### Comparison of films with (110) faces by calculated electron affinity and minimum direct gap

Calculations with LDA in Quantum ESPRESSO 7.5 were carried out for 10 films with (110) faces. The resulting electron affinity and minimum direct gap are summarized in the table. Prior to these calculations, the structures were relaxed with PBEsol.

```
crystal	crystal structure	film	electron affinity (eV)	minimum direct gap (eV)
InAs(110)	zinc blende	12.9 Å	4.6	0.45
SnO2(110)	rutile	16.8 Å	7.0	0.75
InP(110)	zinc blende	12.5 Å	4.4	0.95
ScAlN2(110)	P4/mmm	8.6 Å	2.7	1.27
AlAgSe2(110)	I-42d	10.4 Å	4.4	1.64
Si(110)	diamond	3.8 Å, H-capped	3.2	2.04
ZnS(110)	–	10 Å, S at the surface	3.9	2.27
NaHO(110)	P2_1/m	9.4 Å	1.7	2.87
NaSi2N3(110)	Cmc2_1	9.5 Å	1.7	3.33
LiI(110)	rock salt	4.2 Å	2.5	3.68
```

Values of the minimum direct gap range from 0.45 eV for InAs(110) to 3.68 eV for LiI(110). An inverse relation between minimum direct gap and electron affinity is seen: the crystals with a larger minimum direct gap mostly show a smaller electron affinity. An exception to this tendency is provided by ZnS(110) and ScAlN2(110): ZnS(110) has the larger minimum direct gap of the two (2.27 eV against 1.27 eV), yet its electron affinity (3.9 eV) is larger than that of ScAlN2(110) (2.7 eV).